The values of elastic constant C11 and transverse speed of sound in this table are calculated, not measured. They come from PET-MAD-S 1.6 runs in UPET for 12 crystals that contain arsenic.

```
crystal	structure	C11 (GPa)	transverse speed of sound (km/s)
Lu4AsPSe3	P-6m2	112.2	1.64
In5Sb4As	R3m	79.1	1.97
In4Sb3As	P-4m2	82.0	2.00
In5As4N	R3m	95.0	2.09
Ga4SbAs4N	R3m	117.1	2.41
Ga7Sb5As2	R3m	100.4	2.45
InBSbAs	P3m1	116.8	2.60
Ga4SbAs3	P-43m	94.6	2.67
AlGa4As3N2	R3m	152.7	3.06
MgSiAs2	R-3m	141.0	3.24
Nb4As3C	P3m1	271.6	3.62
AlB2As3	I-4m2	198.2	4.11
```

Of all entries, Nb4As3C shows the highest elastic constant C11 (271.6 GPa). The lowest elastic constant C11 belongs to In5Sb4As (79.1 GPa). Where the elastic constant C11 is higher, the transverse speed of sound is mostly higher too. Lu4AsPSe3 has a higher elastic constant C11 than Ga4SbAs3, at 112.2 GPa against 94.6 GPa. Yet its transverse speed of sound is lower, at 1.64 km/s against 2.67 km/s. The 6 crystals that contain antimony have a mean elastic constant C11 of 98.3 GPa. The others have a mean of 161.8 GPa. These results do not settle whether each crystal can be made. Some are purely theoretical.